Calculations with WC, carried out in SIESTA, provide the degree of spin polarisation near the Fermi level and Fermi velocity of the 8 crystals that contain iron listed in the table below. Structural relaxation had been carried out beforehand with PBE, and the resulting structures were used without further change.

| crystal | degree of spin polarisation (%) | mean Fermi velocity (×10⁵ m/s) |
|---|---|---|
| FePd (R-3m) | 70 | 3.61 |
| Fe2TeSe (P-6m2) | 52 | 2.88 |
| Fe3Pd (Cmmm) | 57 | 3.62 |
| MnFe3 (Cmmm) | 46 | 2.98 |
| FeNi2Pt (Pmmm) | 61 | 2.65 |
| FeCoNiPd (Pmmm) | 63 | 3.29 |
| FeCoNiRe (Pmmm) | 7 | 2.29 |
| FeCoNiPb (F-43m) | 66 | 2.03 |

Among these crystals, the degree of spin polarisation near the Fermi level is highest for FePd (70 %) and lowest for FeCoNiRe (7 %). No clear connection between the Fermi velocity and the degree of spin polarisation near the Fermi level can be discerned in these data.